# Elastic constant C11, mean nearest-neighbour distance, transverse speed of sound and longitudinal speed of sound of selected crystals that contain aluminium

Calculation setup: SevenNet-l3i5, code SevenNet. The table gives elastic constant C11, mean nearest-neighbour distance, transverse speed of sound and longitudinal speed of sound for 11 crystals that contain aluminium.

| crystal | structure | C11 (GPa) | mean nearest-neighbour distance (Å) | transverse speed of sound (km/s) | longitudinal speed of sound (km/s) |
|---|---|---|---|---|---|
| AlInCu2O4 | P-3m1 | 188 | 1.912 | 2.900 | 6.1 |
| ZnAl2O4 | spinel | 270 | 1.939 | 4.636 | 8.5 |
| Al3Cu5 | P-6m2 | 177 | 2.411 | 2.037 | 5.0 |
| AlGa2InO6 | P-3m1 | 271 | 1.981 | 3.424 | 6.9 |
| AlIn4N5 | R-3m | 292 | 2.281 | 3.311 | 6.2 |
| BaAlGaO3F2 | P-62c | 135 | 1.959 | 2.886 | 5.4 |
| Al2CoAg | P4/mmm | 206 | 2.563 | 2.265 | 5.2 |
| AlInO3 | R-3c | 290 | 1.963 | 3.149 | 6.4 |
| AlGa4InSb6 | P3m1 | 56 | 2.709 | 1.784 | 3.3 |
| Al2CO | R3m | 261 | 1.927 | 4.610 | 8.9 |
| Y3Al4GaO12 | R3 | 334 | 1.954 | 4.123 | 7.4 |

The largest mean nearest-neighbour distance in the table belongs to AlGa4InSb6 (2.709 Å), the smallest to AlInCu2O4 (1.912 Å). As mean nearest-neighbour distance goes up, longitudinal speed of sound mostly goes down: entries with a larger mean nearest-neighbour distance usually show a lower longitudinal speed of sound.

AlGa2InO6 goes against this: its mean nearest-neighbour distance is larger than that of AlInCu2O4 (1.981 Å against 1.912 Å), yet its longitudinal speed of sound is higher (6.9 km/s against 6.1 km/s). A further exception is AlIn4N5 against BaAlGaO3F2. AlIn4N5 has 2.281 Å for mean nearest-neighbour distance and BaAlGaO3F2 has 1.959 Å, so AlIn4N5 has the larger mean nearest-neighbour distance, while the longitudinal speed of sound of AlIn4N5 (6.2 km/s) is higher than that of BaAlGaO3F2 (5.4 km/s). AlInCu2O4 and ZnAl2O4 have nearly the same mean nearest-neighbour distance (1.912 Å and 1.939 Å) but clearly different longitudinal speed of sound (6.1 km/s and 8.5 km/s).